For this part of the report, 12 crystals that contain bismuth were calculated with PBEsol in the unnamed code, and their mean nearest-neighbour distance and minimum optical phonon frequency are given in the table.

```
crystal         structure  mean nearest-neighbour distance (Å)  min. optical phonon at Γ (cm⁻¹)
LaAl2BiO6           I-42m                                2.016                           -123.1
BaAl2Pb3Bi2O12       I4mm                                2.116                           -100.0
AlGaBi2              P3m1                                2.742                             25.4
Zn2Bi            I4_1/amd                                2.893                             38.8
AlGa3Bi2As2          Cmm2                                2.554                             39.5
NbBiO4                P-1                                1.982                             48.2
Mg3Bi2              P-3m1                                2.959                             54.4
ZrBi             P6_3/mmc                                2.935                             67.0
PtBi            NiAs type                                2.805                             69.2
Al2BiP               R-3m                                2.644                             84.1
LaBiO4               C2/c                                2.129                             91.7
InNi2BiO6              R3                                1.994                            113.7
```

Of all the crystals in the table, Mg3Bi2 had the largest mean nearest-neighbour distance (2.959 Å), and NbBiO4 had the smallest mean nearest-neighbour distance (1.982 Å). Sorting the crystals by mean nearest-neighbour distance did not bring them into any recognisable order of minimum optical phonon frequency. LaAl2BiO6 and InNi2BiO6 had almost the same mean nearest-neighbour distance (2.016 Å and 1.994 Å), but their minimum optical phonon frequency differed clearly, at -123.1 cm⁻¹ and 113.7 cm⁻¹.

When the phonon calculation gave an imaginary frequency, we wrote it in the table as a negative value. This indicated that the structure was not stable in the form we used.